### Band gap and volume per atom of crystals of three elements, calculated values

The table lists the band gap and volume per atom of 9 crystals of three elements, calculated with LDA in CP2K. The band gaps here come from LDA, which usually gives values smaller than measured ones. Calculations with LDA usually yield volumes slightly below measured values, and densities slightly above them.

```
crystal	structure	band gap (eV)	volume per atom (Å³)
MgZnO2	R3m	1.553	11.63
ScGa5N6	P3m1	2.119	11.66
Al2GaF9	P-3m1	6.184	11.93
Ti4Co7Ge6	Im-3m	0.000	12.33
Sc3InN4	Pmm2	1.318	13.22
Al4GaP5	R3m	1.389	19.95
Y2MgGe2	P4/mbm	0.000	21.17
InTlSb4	P6/mmm	0.000	27.04
ZrMoTe8	P422	0.000	28.81
```

Values of the volume per atom lie between 11.63 Å³, for MgZnO2, and 28.81 Å³, for ZrMoTe8. The band gap mostly decreases as the volume per atom increases.

Al2GaF9 departs from this trend. Its volume per atom is larger than that of MgZnO2 (11.93 Å³ against 11.63 Å³), yet its band gap is larger (6.184 eV against 1.553 eV). A further exception involves Al4GaP5 and Ti4Co7Ge6: Al4GaP5 has the larger volume per atom (19.95 Å³ against 12.33 Å³ for Ti4Co7Ge6), while its band gap (1.389 eV) is larger than that of Ti4Co7Ge6 (0.000 eV).